Using MACE-MPA-0 as implemented in MACE 0.3.16, the formation energy, lattice parameter a and density of 7 crystals of the NiAs type that contain silicon were calculated. The results are shown below. The mean atomic mass is taken from the formula of each crystal, not from the calculations.

| crystal | formation energy (eV/atom) | a (Å) | mean atomic mass (u) | density (g/cm³) |
|---|---|---|---|---|
| FeSi | -0.3718 | 2.740 | 41.97 | 6.321 |
| SiC | 0.6188 | 2.919 | 20.05 | 3.674 |
| CoSi | -0.3543 | 3.329 | 43.51 | 5.934 |
| NiSi | -0.3954 | 3.478 | 43.39 | 5.660 |
| CaSi | -0.0340 | 3.581 | 34.08 | 2.268 |
| SiGe | 0.3514 | 3.734 | 50.36 | 4.550 |
| SiSn | 0.4037 | 3.904 | 73.40 | 5.270 |

The mean atomic mass and the lattice parameter a tend to rise together: a higher mean atomic mass usually comes with a larger lattice parameter a. Not every pair follows the pattern. For CoSi and CaSi, the mean atomic masses are 43.51 u and 34.08 u, so CoSi has the higher mean atomic mass, yet the lattice parameters a are 3.329 Å and 3.581 Å, and the lattice parameter a of CoSi is the smaller one. The lattice parameter a is largest for SiSn and smallest for FeSi, with values of 3.904 Å and 2.740 Å.